Magnesium-doped crystals compared by distance to the site's neighbours and change in volume per atom

Take 15 magnesium-doped crystals. Their distance to the site's neighbours and change in volume per atom were worked out with SevenNet-0 in SevenNet, and that is what the table shows.

```
crystal     crystal structure                      defect  mean distance to neighbours (Å)  change in volume (%)
Zn2Cd3HgS6                 Cm  Mg-doped, cell of 36 atoms                            2.457                −0.715
ZnSnP2                  I-42d  Mg-doped, cell of 40 atoms                            2.552                −0.023
YAlO3                     R32  Mg-doped, cell of 40 atoms                            2.164                 1.654
Cu3Ag3N2                P-4m2  Mg-doped, cell of 32 atoms                            2.055                −0.636
Si7C                     Amm2  Mg-doped, cell of 32 atoms                            2.503                 1.557
LiNbO3                    R3c  Mg-doped, cell of 40 atoms                            2.125                 0.539
CdTe              zinc blende  Mg-doped, cell of 32 atoms                            2.826                −0.377
InN               zinc blende  Mg-doped, cell of 32 atoms                            2.116                −0.300
Al5InN6                  P3m1  Mg-doped, cell of 48 atoms                            2.050                 1.104
ZnAl2O4                spinel  Mg-doped, cell of 28 atoms                            1.964                −0.123
AlP                  wurtzite  Mg-doped, cell of 36 atoms                            2.500                 1.218
In                        hcp  Mg-doped, cell of 36 atoms                            3.340                −0.856
ZnCr2S4                spinel  Mg-doped, cell of 28 atoms                            2.422                 1.266
Li4SiGeS6                  Cm  Mg-doped, cell of 36 atoms                            2.488                 0.093
ZnS               zinc blende  Mg-doped, cell of 32 atoms                            2.431                 0.845
```

Of all the crystals here, the change in volume per atom is largest for Mg-doped YAlO3 (1.654 %) and smallest for Mg-doped In (−0.856 %). As far as this table goes, the distance to the site's neighbours and the change in volume per atom have no clear connection.

If you split the table, the 4 crystals that contain aluminium come to a mean change in volume per atom of 0.963 %, and the rest to 0.127 %. The distance to the site's neighbours of Mg-doped Zn2Cd3HgS6 is 2.457 Å and that of Mg-doped ZnCr2S4 is 2.422 Å, about the same. Their changes in volume per atom, though, come out quite different: −0.715 % and 1.266 %.